These 11 point defects in crystals that contain tellurium are listed with their maximum shift of a host atom, defect formation energy and density of states near the Fermi level, which we calculated with PBE+D3(BJ) in VASP.

| crystal | crystal structure | defect | max. shift of a host atom (Å) | defect formation energy (eV) | DOS within 0.4 eV of the Fermi level (states/eV per atom) |
|---|---|---|---|---|---|
| NiPtTe2 | R3m | Te interstitial, cell of 29 atoms | 2.3 | 0.9 | 0.50 |
| Zr2Te3Se | P3m1 | Te vacancy (site 1 of 3), cell of 23 atoms | 0.6 | 2.0 | 0.51 |
| Sn2TeS3 | P3m1 | Sn-on-S antisite (site 2 of 3), cell of 24 atoms | 0.3 | 1.0 | 0.40 |
| Pt2Te3 | R-3m | Pt interstitial, cell of 31 atoms | 0.2 | 0.9 | 0.34 |
| NbWTeSe3 | P3m1 | Nb-on-Te antisite, cell of 24 atoms | 0.2 | 1.9 | 0.30 |
| ZrSnTe2S2 | P3m1 | Sn-on-S antisite (next to 3 Zr), cell of 24 atoms | 0.2 | 2.7 | 0.46 |
| WTeS | P3m1 | W vacancy (site 1 of 4), cell of 35 atoms | 0.1 | 2.3 | 0.23 |
| ScSbTeSe2 | R3m | Te-on-Se antisite (next to 6 Sb), cell of 30 atoms | 0.1 | 0.6 | 0.21 |
| BiSb3Te6 | Cm | Bi-on-Sb antisite (site 2 of 3), cell of 30 atoms | 0.1 | -0.2 | 0.18 |
| Hf2TeSe2S | P3m1 | Se-on-Te antisite, cell of 24 atoms | 0.0 | -0.8 | 0.16 |
| HfTe2 | CdI2 type | Li interstitial, +1.2% biaxial strain in the (0001) plane, cell of 28 atoms | 0.0 | -1.4 | 0.29 |

Looking at density of states near the Fermi level, the range runs from 0.16 states/eV per atom for the Se-on-Te antisite in Hf2TeSe2S up to 0.51 states/eV per atom for the Te vacancy in Zr2Te3Se. A higher density of states near the Fermi level usually comes with a larger maximum shift of a host atom here, with some exceptions. The trend fails for the Li interstitial in HfTe2 and the Bi-on-Sb antisite in BiSb3Te6. The Li interstitial in HfTe2 leads in density of states near the Fermi level, 0.29 states/eV per atom to 0.18 states/eV per atom, and yet its maximum shift of a host atom of 0.0 Å is smaller than the 0.1 Å of the Bi-on-Sb antisite in BiSb3Te6. The defect energies are for neutral defects, with atoms exchanged with the pure elements.